## Computed net spin moment per atom, mean nearest-neighbour distance, band gap and density for a set of crystals that contain sulfur

In what follows, 6 crystals that contain sulfur are compared by their net spin moment per atom, mean nearest-neighbour distance, band gap and density, all calculated with LDA in VASP.

```
crystal  structure  net moment per atom (μB)  mean nearest-neighbour distance (Å)  band gap (eV)  density (g/cm³)
NaErS2        R-3m                      0.75                                2.711            0.0              5.1
NaSmS2        R-3m                      1.25                                2.774            0.0              4.5
Ce2SnS5       Pbam                      0.17                                2.645            0.0              5.7
CrAgTeS        R3m                      0.74                                2.516            0.0              6.7
ReWSeS3       P3m1                      0.00                                2.406            0.0              8.5
MnCd4S5        R3m                      0.50                                2.453            0.0              4.7
```

Where the density is higher, the net spin moment per atom is usually smaller. An exception appears with NaErS2 and MnCd4S5. Although NaErS2 has the higher density (5.1 g/cm³ against 4.7 g/cm³), its net spin moment per atom of 0.75 μB is larger than the 0.50 μB of MnCd4S5.